For 15 crystals of three elements, I calculated the effective electron mass and band gap with LDA (VWN) in FLEUR MaX-R8.1, and the results are in the table below. The crystal structures were relaxed with PBEsol before these calculations.

```
crystal   structure  electron mass (mₑ)  band gap (eV)
Na2Li3F5     I4/mmm                0.80            6.7
YAlO3          Imma                0.78            4.3
SrHfO3          R3m                0.48            3.7
KScO2      I4_1/amd                0.78            2.5
Ca2NCl         R-3m                0.57            2.2
K2PdF6        Fm-3m                1.96            2.1
K6SeS2       I4/mmm                0.33            2.1
InAlN2         R-3m                0.33            1.8
ScInN2         R-3m                0.70            1.8
HfGeO4         Cmmm                0.34            1.5
ScInN2     I4_1/amd                0.21            1.5
ScInN2          R3m                0.21            1.3
Na3AuO        Pm-3m                0.23            1.0
Mg3SO2        P-3m1                0.28            0.4
NbCuO3         R-3c                0.51            0.4
```

On average, the effective electron mass is 1.02 mₑ for the 3 crystals that contain potassium and 0.45 mₑ for the others. Broadly speaking, a crystal with a larger band gap also has a larger effective electron mass, but the pattern is not strict. ScInN2 (I4_1/amd) doesn't follow this. Its band gap is larger than that of NbCuO3 (1.5 eV against 0.4 eV), yet its effective electron mass, 0.21 mₑ, is smaller than the 0.51 mₑ of NbCuO3.